## Crystals that contain magnesium: longitudinal speed of sound and band gap

The table below lists the longitudinal speed of sound and band gap of 12 crystals that contain magnesium, calculated with r2SCAN+D3(BJ)-ATM in the unnamed code.

<table>
<tr><th>crystal</th><th>longitudinal speed of sound (km/s)</th><th>band gap (eV)</th></tr>
<tr><td>MgZnAl4O8 (F-43m)</td><td>9.284</td><td>5.323</td></tr>
<tr><td>Mg2SeS (P-4m2)</td><td>5.449</td><td>3.517</td></tr>
<tr><td>Mg2SnO4 (spinel)</td><td>7.255</td><td>2.761</td></tr>
<tr><td>MgZnSeS (P3m1)</td><td>5.061</td><td>2.637</td></tr>
<tr><td>Mg3Zn2CdSe3S3 (P31m)</td><td>4.836</td><td>2.422</td></tr>
<tr><td>Mg3ZnCd2Se3S3 (P31m)</td><td>4.618</td><td>2.215</td></tr>
<tr><td>MgCdSeS (P3m1)</td><td>4.406</td><td>2.008</td></tr>
<tr><td>Mg3ZnSn2O8 (R-3m)</td><td>6.928</td><td>1.941</td></tr>
<tr><td>Mg2Zn3CdO6 (P31m)</td><td>6.077</td><td>1.752</td></tr>
<tr><td>MgZnSnO4 (Imma)</td><td>6.647</td><td>1.595</td></tr>
<tr><td>MgZn3Sn2O8 (R-3m)</td><td>6.403</td><td>1.387</td></tr>
<tr><td>MgZn3Cd2O6 (P31m)</td><td>5.470</td><td>1.142</td></tr>
</table>

At the upper end of the longitudinal speed of sound values is MgZnAl4O8 with 9.284 km/s. At the lower end is MgCdSeS with 4.406 km/s. In this set of crystals, the band gap and the longitudinal speed of sound do not appear to be related in any clear way. Of the crystals listed, 5 contain sulfur. Their mean longitudinal speed of sound is 4.874 km/s, while the others have a mean of 6.866 km/s.